Crystals that contain tellurium: Poisson's ratio, band gap, elastic constant C13 and elastic constant C33

Here is what I got for 6 crystals that contain tellurium. The table lists their Poisson's ratio, band gap, elastic constant C13 and elastic constant C33, all calculated with r2SCAN in the unnamed plane-wave code.

```json
[
  {"crystal": "Pt4GeTe5", "structure": "R-3m", "Poisson's ratio": 0.3183, "band gap (eV)": 0.0, "C13 (GPa)": 88, "C33 (GPa)": 135.7},
  {"crystal": "La3Te2S", "structure": "I4/mmm", "Poisson's ratio": 0.2912, "band gap (eV)": 0.0, "C13 (GPa)": 28, "C33 (GPa)": 114.5},
  {"crystal": "MgTe", "structure": "NiAs type", "Poisson's ratio": 0.2929, "band gap (eV)": 1.4, "C13 (GPa)": 26, "C33 (GPa)": 100.7},
  {"crystal": "HgZnTe2", "structure": "R3m", "Poisson's ratio": 0.3197, "band gap (eV)": 0.4, "C13 (GPa)": 28, "C33 (GPa)": 81.2},
  {"crystal": "Hg2TeSe", "structure": "R3m", "Poisson's ratio": 0.3646, "band gap (eV)": 0.0, "C13 (GPa)": 31, "C33 (GPa)": 72.1},
  {"crystal": "NaAgTe", "structure": "P4/nmm", "Poisson's ratio": 0.3149, "band gap (eV)": 1.0, "C13 (GPa)": 23, "C33 (GPa)": 49.1}
]
```

The elastic constant C13 and the band gap run against each other fairly well: a higher elastic constant C13 mostly means a smaller band gap, with some exceptions. One case that doesn't fit is MgTe compared with NaAgTe. The elastic constant C13 of MgTe is 26 GPa and that of NaAgTe is 23 GPa, but the band gap of MgTe (1.4 eV) is larger than the 1.0 eV of NaAgTe.